The table below covers 17 crystals that contain oxygen. The mean nearest-neighbour distance and band gap in it were calculated with r2SCAN+rVV10, using the unnamed code.

```
crystal             mean nearest-neighbour distance (Å)  band gap (eV)
ZrSiO4 (I4_1/a)                                   1.731           4.77
Ge2SnO6 (C222)                                    1.749           3.28
SrSeO3 (P2_1/m)                                   1.882           4.17
ZnSiGe2O5 (P3m1)                                  1.898           0.00
IrRu3O8 (Immm)                                    1.935           0.00
SbO2 (C2/c)                                       1.993           2.88
PdRhO2 (R-3m)                                     1.999           0.00
ZnIn2SnO6 (R3)                                    2.047           1.88
WO (Pm-3m)                                        2.054           0.00
Lu2Zr2O7 (Fd-3m)                                  2.120           2.74
GePbCO (P3m1)                                     2.121           0.00
ZrTiPb2O6 (Fm-3m)                                 2.146           2.74
CdO (P4_2/mnm)                                    2.152           0.15
BaHf2PbO6 (Imm2)                                  2.163           4.10
Ba2TaInO6 (P4/mmm)                                2.176           0.94
SnPbO2 (P4mm)                                     2.228           0.74
Ca3MnO4 (P4/mmm)                                  2.265           1.48
```

So here the band gap doesn't follow the mean nearest-neighbour distance in any obvious way. The mean nearest-neighbour distance spans from 1.731 Å for ZrSiO4 up to 2.265 Å for Ca3MnO4. So two crystals can match in mean nearest-neighbour distance and still differ in band gap: SrSeO3 and ZnSiGe2O5 have 1.882 Å and 1.898 Å, but 4.17 eV and 0.00 eV.